**Calculated minimum direct gap, surface energy and electron affinity of films with (101) faces that contain selenium**

I calculated the minimum direct gap, surface energy and electron affinity of 6 films with (101) faces that contain selenium with PBEsol, using VASP 6.6.1, and the values are collected below.

| crystal | crystal structure | film | minimum direct gap (eV) | surface energy (J/m²) | electron affinity (eV) |
|---|---|---|---|---|---|
| SrAlGaSe4(101) | P4/nbm | 4.8 Å | 2.5 | 0.32 | 3.28 |
| Na4SeS(101) | P4/mmm | 3.8 Å | 2.2 | 0.26 | 1.77 |
| Bi2SeO2(101) | I4/mmm | 7.4 Å | 1.8 | 0.48 | 3.07 |
| ZnIn2Se4(101) | I-42m | 5.1 Å | 1.7 | 0.35 | 4.81 |
| In2CdSe4(101) | I-42m | 5.2 Å | 1.6 | 0.35 | 4.88 |
| InTlSe2(101) | I4/mcm | 10.4 Å | 1.3 | 0.46 | 3.62 |

Broadly, the minimum direct gap falls as the electron affinity rises across the table, though not in every case. One exception is SrAlGaSe4(101): its electron affinity is larger than that of Na4SeS(101) (3.28 eV against 1.77 eV), yet its minimum direct gap is larger (2.5 eV against 2.2 eV).